Below, the density, formation energy and volume per atom of 11 crystals that contain titanium are shown. These values were obtained from PET-MAD-S 1.6+D3(BJ) calculations in UPET.

| crystal | density (g/cm³) | formation energy (eV/atom) | volume per atom (Å³) |
|---|---|---|---|
| TiPtSi (half-Heusler) | 9.03 | −1.036 | 16.6 |
| Hf2TiS6 (C2/m) | 5.18 | −1.792 | 21.3 |
| TiIN (Pmmn) | 5.11 | −1.522 | 20.4 |
| TiNF (half-Heusler) | 4.62 | −2.091 | 9.7 |
| TiSn4Se2S8 (P3m1) | 4.55 | −0.739 | 22.8 |
| Li2TiWF12 (R-3m) | 3.21 | −3.201 | 15.3 |
| Ti3Br5ClF6 (C2) | 3.18 | −2.593 | 24.1 |
| Ti3Si4SnS16 (I-4m2) | 2.73 | −0.917 | 22.5 |
| ZrTiCl8 (P2) | 2.69 | −2.017 | 26.1 |
| Ti3Br2Cl4F6 (C2/m) | 2.67 | −2.665 | 23.2 |
| TiCl4 (P2/c) | 2.54 | −1.877 | 24.8 |

Of all entries, the volume per atom of ZrTiCl8 is largest (26.1 Å³). That of TiNF is smallest (9.7 Å³). On the whole, the volume per atom is smaller in crystals whose density is higher. The trend is not without exceptions. One exception is Hf2TiS6 compared with Li2TiWF12: Hf2TiS6 has the higher density of the two (5.18 g/cm³ against 3.21 g/cm³), yet its volume per atom is larger (21.3 Å³ against 15.3 Å³). For Hf2TiS6, more volume is taken up per atom than for Li2TiWF12. Its atoms are heavier on average, with 66.36 u against 29.60 u. Because density is mean atomic mass divided by volume per atom, this higher mass makes Hf2TiS6 the denser of the two. The crystals that contain chlorine number 4. A mean volume per atom of 24.6 Å³ is found for them, against 18.4 Å³ for the rest.